# Computed values of work function, density of states near the Fermi level and maximum atomic spin moment across films that contain arsenic

The table below lists the work function, density of states near the Fermi level and maximum atomic spin moment of 6 films that contain arsenic, calculated with LDA in SIESTA.

| crystal | crystal structure | film | work function (eV) | DOS within 0.2 eV of the Fermi level (states/eV per atom) | max. spin moment of an atom (μB) |
|---|---|---|---|---|---|
| LiFe2AgAs2(100) | – | 8 Å, Ag at the surface | 4.80 | 0.8 | 2.11 |
| LiFeAs(100) | – | 8 Å, Li at the surface | 4.06 | 0.7 | 1.97 |
| LiCdFe2As2(100) | – | 8 Å, Cd at the surface | 4.54 | 0.7 | 2.06 |
| NaLiFe2As2(100) | – | 8 Å, Na at the surface | 3.26 | 0.6 | 1.82 |
| CaMn2AsP(11-20) | P3m1 | 7.5 Å | 3.71 | 0.6 | 2.80 |
| CrPtSbAs(10-10) | – | 7 Å, As at the surface | 5.00 | 0.5 | 3.10 |

As a rule, the crystals whose work function is larger are also those whose maximum atomic spin moment is larger. The tendency is not without exceptions. The tendency does not hold for LiCdFe2As2(100) and CaMn2AsP(11-20): with 4.54 eV the work function of LiCdFe2As2(100) is larger than the 3.71 eV of CaMn2AsP(11-20), while the maximum atomic spin moment of LiCdFe2As2(100), 2.06 μB, is smaller than that of CaMn2AsP(11-20), 2.80 μB. No crystal in the table exceeds the maximum atomic spin moment of CrPtSbAs(10-10), which is 3.10 μB, and none falls below that of NaLiFe2As2(100), which is 1.82 μB.